I ran r2SCAN calculations in GPAW 26.7.0 for 16 crystals that contain arsenic, and the table below gives the minimum direct gaps that came out of them. For the structures, I took the ones previously relaxed with PBE. The mean atomic mass in the table is not a result of the calculations but follows directly from the formula.

```
crystal             mean atomic mass (u)  minimum direct gap (eV)
In2AsP (P-4m2)                        84                      0.3
GaIn3As2P2 (Cm)                       78                      0.3
Ag2SnAs2S6 (P-3)                      62                      0.7
Ga10SbAsP8 (Pm)                       57                      0.7
AlGaSbAs (Cm)                         73                      0.8
Na3VAs2Cl2 (Fmm2)                     43                      0.8
AlIn3As2P2 (Cm)                       73                      0.8
Al4SbAsP2 (P-42m)                     46                      0.9
Al4SbAsP2 (Pmm2)                      46                      1.1
AlGa3As2P2 (Amm2)                     56                      1.5
Al4AsP3 (P-43m)                       34                      1.6
Al7As6P (Imm2)                        48                      1.8
Al7InAs3P5 (Cm)                       43                      2.0
Al4AsP3 (Cm)                          34                      2.1
AlAs (zinc blende)                    51                      2.4
PbAs2O6 (P-31m)                       50                      3.0
```

The minimum direct gap and the mean atomic mass broadly run against each other here, so that a larger minimum direct gap usually comes with a lower mean atomic mass. AlAs and Na3VAs2Cl2 go against the trend. With a minimum direct gap of 2.4 eV, AlAs lies above Na3VAs2Cl2 at 0.8 eV, while its mean atomic mass is higher, at 51 u against 43 u.

Keep in mind that these calculations say nothing about whether every one of these crystals can be made, and some are known only on paper.